Crystals that contain antimony: density and volume per atom

This table summarizes density and volume per atom of 12 crystals that contain antimony, as computed at the PBEsol level with the unnamed plane-wave code. Unlike the other columns, the mean atomic mass comes from the formula alone.

| crystal | structure | density (g/cm³) | mean atomic mass (u) | volume per atom (Å³) |
|---|---|---|---|---|
| La3Sb5O12 | I-43m | 5.9 | 60.88 | 17.124 |
| InAu6Sb | Pmm2 | 16.0 | 177.30 | 18.393 |
| Au3Sb | Pmm2 | 15.5 | 178.17 | 19.139 |
| LuY3Ni4Sb4 | P-43m | 7.9 | 96.96 | 20.325 |
| AlBSbAs | P1 | 4.8 | 58.62 | 20.482 |
| Ga8SbP7 | F-43m | 4.4 | 56.02 | 21.081 |
| Al3Ga4InSbAs7 | Pm | 4.8 | 70.05 | 24.114 |
| Gd4BiSbS4 | P4/mmm | 6.8 | 108.80 | 26.389 |
| CaSb2 | Cmcm | 5.8 | 94.53 | 27.098 |
| AlInSbAs | Pmm2 | 4.9 | 84.62 | 28.419 |
| Al2In4Sb5N | P3m1 | 5.4 | 94.67 | 29.304 |
| GaIn2Sb2As | Imm2 | 5.6 | 102.97 | 30.293 |

Across the set, density spans 4.4 g/cm³ (Ga8SbP7) to 16.0 g/cm³ (InAu6Sb). A higher density mostly goes with a higher mean atomic mass, though not in every case.

Compared with Al2In4Sb5N, La3Sb5O12 has a higher density (5.9 g/cm³ versus 5.4 g/cm³) and yet a lower mean atomic mass (60.88 u versus 94.67 u). The lower density of Al2In4Sb5N compared with La3Sb5O12, despite heavier atoms, follows from the room its atoms occupy: the volume per atom is 29.304 Å³ against 17.124 Å³. Density is mean atomic mass divided by volume per atom. Crystals that contain aluminium (4 in total) have a mean density of 5.0 g/cm³, against 8.5 g/cm³ for the others.